## Densities of crystals that contain selenium

I calculated the densities of 7 crystals that contain selenium with LDA in ABINIT, and the results are in the table below. The mean atomic mass in the table is not a result of the calculations. It follows directly from the formula.

| crystal | structure | mean atomic mass (u) | density (g/cm³) |
|---|---|---|---|
| Mg5Se | Cm | 33.42 | 2.547 |
| MgSe | wurtzite | 51.64 | 3.381 |
| TiSe | P4/nmm | 63.42 | 4.896 |
| MnSe | zinc blende | 66.95 | 4.930 |
| SnSe | rock salt | 98.84 | 6.454 |
| In2Se3 | C2/m | 93.31 | 6.470 |
| TiSe | NiAs type | 63.42 | 6.529 |

Of all the crystals here, TiSe (NiAs type) has the highest density (6.529 g/cm³), while Mg5Se has the lowest (2.547 g/cm³). Looking down the columns, the crystals with the higher mean atomic mass usually also have the higher density.

SnSe and TiSe (NiAs type) go against this. The mean atomic mass of SnSe is higher (98.84 u against 63.42 u), but its density is lower than that of TiSe (NiAs type) (6.454 g/cm³ against 6.529 g/cm³). To get the density, divide the mean atomic mass by the volume per atom. If the mass is in u and the volume in Å³, a factor of 1.6605 converts the result to g/cm³.